The table below lists the effective electron mass, density and volume per atom of 10 crystals that contain silver, calculated with GFN1-xTB in tblite. Unlike the other columns, the mean atomic mass is not a result of the calculations but is obtained from the formula of each crystal.

```json
[
  {"crystal": "CuAgBr2 (R3m)", "electron mass (mₑ)": 0.515, "mean atomic mass (u)": 82.81, "density (g/cm³)": 4.960, "volume per atom (Å³)": 27.72},
  {"crystal": "Cd2CuAg3I8 (C2)", "electron mass (mₑ)": 0.481, "mean atomic mass (u)": 116.23, "density (g/cm³)": 5.276, "volume per atom (Å³)": 36.58},
  {"crystal": "Ag5Cl4F (I4/mmm)", "electron mass (mₑ)": 1.016, "mean atomic mass (u)": 70.01, "density (g/cm³)": 5.298, "volume per atom (Å³)": 21.95},
  {"crystal": "Cu5AgI6 (Pm)", "electron mass (mₑ)": 0.194, "mean atomic mass (u)": 98.92, "density (g/cm³)": 5.362, "volume per atom (Å³)": 30.64},
  {"crystal": "AgCl (rock salt)", "electron mass (mₑ)": 0.739, "mean atomic mass (u)": 71.66, "density (g/cm³)": 5.479, "volume per atom (Å³)": 21.72},
  {"crystal": "Ag3BrCl2 (Immm)", "electron mass (mₑ)": 0.696, "mean atomic mass (u)": 79.07, "density (g/cm³)": 5.745, "volume per atom (Å³)": 22.85},
  {"crystal": "Ag4Br3Cl (Pm-3m)", "electron mass (mₑ)": 0.647, "mean atomic mass (u)": 88.33, "density (g/cm³)": 6.019, "volume per atom (Å³)": 24.37},
  {"crystal": "NaAg4I5 (C2/m)", "electron mass (mₑ)": 0.261, "mean atomic mass (u)": 108.90, "density (g/cm³)": 6.192, "volume per atom (Å³)": 29.20},
  {"crystal": "AgBr (rock salt)", "electron mass (mₑ)": 0.603, "mean atomic mass (u)": 93.89, "density (g/cm³)": 6.203, "volume per atom (Å³)": 25.13},
  {"crystal": "AgI (rock salt)", "electron mass (mₑ)": 0.320, "mean atomic mass (u)": 117.39, "density (g/cm³)": 6.739, "volume per atom (Å³)": 28.92}
]
```

The largest effective electron mass in the table belongs to Ag5Cl4F, with 1.016 mₑ. At the other end of the range lies Cu5AgI6, with 0.194 mₑ. Crystals with a larger volume per atom tend to have a smaller effective electron mass, although the trend is not without exceptions. One departure from the trend concerns Cd2CuAg3I8 and NaAg4I5. With 36.58 Å³ against 29.20 Å³, Cd2CuAg3I8 has the larger volume per atom, but its effective electron mass (0.481 mₑ) is larger than that of NaAg4I5 (0.261 mₑ). Along the series AgCl 0.739 mₑ, AgBr 0.603 mₑ, AgI 0.320 mₑ, in which one element moves down a group of the periodic table, the effective electron mass falls at each step.